Below are effective hole mass and effective electron mass of 7 crystals that contain bromine. All values were calculated in VASP with SCAN. All calculations used structures relaxed earlier with PBE.

\begin{tabular}{lrr}
\hline
crystal & hole mass (mₑ) & electron mass (mₑ) \\
\hline
Cs2Pb2I3Br3 (Pmmm) & 0.17 & 0.19 \\
Cs2Sn2Br3Cl3 (Amm2) & 0.18 & 0.21 \\
Cs2SnPbBr3Cl3 (Pm) & 0.22 & 0.23 \\
Cs2Pb2Br3Cl3 (Amm2) & 0.28 & 0.26 \\
Ag2SeBr6 (Fm-3m) & 1.06 & 0.31 \\
K3BrCl2 (P-3m1) & 1.44 & 0.39 \\
PbBrF (P4/nmm) & 1.28 & 0.46 \\
\hline
\end{tabular}

The effective electron mass ranges from 0.19 mₑ for Cs2Pb2I3Br3 to 0.46 mₑ for PbBrF. Crystals with a larger effective hole mass mostly have a larger effective electron mass. Compared with PbBrF, K3BrCl2 has the larger effective hole mass (1.44 mₑ against 1.28 mₑ), yet its effective electron mass of 0.39 mₑ is smaller than the 0.46 mₑ of PbBrF. The 4 crystals that contain caesium have a mean effective electron mass of 0.22 mₑ, the others one of 0.39 mₑ.